## Computed net spin moment per atom and band gap on the k-point mesh for crystals of space group Cm

We calculated the net spin moment per atom and band gap on the k-point mesh of 12 crystals of space group Cm with r2SCAN, using VASP, and collected the results in the table. The structures used here come from an earlier relaxation with PBE+U, a different method. Gaps under 0.1 eV are given as zero. You can get the mean atomic mass from the formula alone, without any calculation of the crystal.

```
crystal	net moment per atom (μB)	mean atomic mass (u)	gap on the k-point mesh (eV)
LiV4Bi5O18	0.0	55	2.1
Co2Cu3Ag8O10	0.0	58	0.0
Ca3Co2Si4O14	0.0	25	1.0
Ba3SrMn4F16	0.0	43	3.0
MgV2Pb3O9	0.0	59	2.4
Fe7BiO12	0.2	40	0.7
LiV2Bi3O8	0.3	62	0.3
NaTi3MnO8	0.3	27	0.4
Na4CrCu2O6	0.3	28	0.0
Sr3CaMn2O6	0.6	42	0.0
ZnFe5O8	1.0	34	0.0
Mn5Ga2FeO12	1.1	33	0.0
```

In most cases a crystal with a larger band gap on the k-point mesh than another has a smaller net spin moment per atom. One pair that goes against it is NaTi3MnO8 (band gap on the k-point mesh 0.4 eV, net spin moment per atom 0.3 μB) and Co2Cu3Ag8O10 (band gap on the k-point mesh 0.0 eV, net spin moment per atom 0.0 μB). NaTi3MnO8 has the larger band gap on the k-point mesh, yet its net spin moment per atom is larger.

Not all of these crystals may be possible to make, and calculations of this kind cannot decide that. Some exist only on paper.